Using VASP 6.6.1 with PBEsol, the effective hole mass, electronic permittivity and birefringence were calculated for 12 crystals of space group P4mm that contain oxygen, and the table below presents them side by side.

```
crystal    hole mass (mₑ)  electronic relative permittivity  birefringence, extraordinary less ordinary index
TaNbP2O10            1.89                             4.155                                             0.026
SrCaTi2O6            1.34                             6.004                                            −0.084
BaSrTi2O6            1.15                             6.332                                            −0.092
TiGe2SnO6            0.74                             6.237                                            −0.093
Ti2GePbO6            0.65                             6.342                                            −0.061
ZrTiGe2O6            0.64                             6.179                                            −0.079
TiGeO3               0.60                             6.376                                            −0.028
PbZrO3               0.56                             6.202                                            −0.073
HfPbO3               0.55                             6.119                                            −0.075
PbTiO3               0.47                             7.189                                            −0.110
TiSnO3               0.46                             7.085                                            −0.026
Ti2SnPbO6            0.45                             6.926                                            −0.068
```

- A general trend links the two properties, in that a higher electronic permittivity usually comes with a smaller effective hole mass.
- A counterexample is provided by BaSrTi2O6, whose electronic permittivity of 6.332 is higher than the 6.119 of HfPbO3, while its effective hole mass (1.15 mₑ) is nevertheless larger than the 0.55 mₑ of HfPbO3.
- Averaged over the 5 crystals that contain lead, the effective hole mass comes to 0.54 mₑ. The remaining crystals give a mean of 0.97 mₑ.
- SrCaTi2O6 and HfPbO3 have nearly the same electronic permittivity, 6.004 and 6.119, yet their effective hole mass differs clearly, at 1.34 mₑ and 0.55 mₑ respectively.